Electron affinity, minimum direct gap and ionisation energy of films that contain tellurium: calculated values

The table below gives the electron affinity, minimum direct gap and ionisation energy of 6 films that contain tellurium, calculated with AM05 in SIESTA 5.4.2. All structures had first been relaxed with PBE, and the calculations were made on those.

| crystal | crystal structure | film | electron affinity (eV) | minimum direct gap (eV) | ionisation energy (eV) |
|---|---|---|---|---|---|
| ZnCd2Te3(11-20) | P3m1 | 4.6 Å | 3.1 | 2.312 | 5.448 |
| Zn4HgTeSe4(100) | Imm2 | 4.2 Å | 3.5 | 2.037 | 5.527 |
| Mg5TeSe3S(100) | Imm2 | 8.6 Å | 3.1 | 2.189 | 5.332 |
| CdTe(10-10) | wurtzite | 4.0 Å | 3.5 | 1.915 | 5.386 |
| CsVAs2Te7(100) | C2 | 5.3 Å | 4.3 | 0.393 | 4.591 |
| K2SnTe3(001) | Cmce | 13.3 Å | 3.9 | 1.200 | 5.030 |

The highest ionisation energy belongs to Zn4HgTeSe4(100) (5.527 eV), and the lowest ionisation energy to CsVAs2Te7(100) (4.591 eV). There is a general tendency for the ionisation energy to be higher where the minimum direct gap is larger. An exception can be seen in ZnCd2Te3(11-20), whose minimum direct gap (2.312 eV) is larger than that of Zn4HgTeSe4(100) (2.037 eV), while its ionisation energy (5.448 eV) is lower than that of Zn4HgTeSe4(100) (5.527 eV).